The table below lists the mean nearest-neighbour distance, electron affinity and ionisation energy of 11 single layers, as calculated with PBEsol in GPAW.

```
crystal       mean nearest-neighbour distance (Å)  electron affinity (eV)  ionisation energy (eV)
TaNbSe2S2I4                                  2.54                   3.727                     5.1
B2AsN                                        1.59                   4.045                     5.2
AlIn5TeSe3S2                                 2.53                   4.277                     5.7
Nb2MoSe3S3                                   2.47                   5.584                     5.8
ZrTi2S6                                      2.42                   5.692                     5.9
Al6Se5S                                      2.41                   3.970                     5.9
Bi2Se2S                                      2.86                   5.105                     5.9
SrSbSe3                                      2.63                   4.635                     6.0
Al4Ga2Se5S                                   2.40                   3.882                     6.0
CdSbO3                                       2.00                   5.902                     6.2
Zn3NiBr8                                     2.55                   5.326                     6.3
```

At one end of the range lies Bi2Se2S, whose mean nearest-neighbour distance of 2.86 Å is the largest in the table. At the other end lies B2AsN, with 1.59 Å. For the crystals listed here, the mean nearest-neighbour distance cannot be predicted from the ionisation energy in any clear way.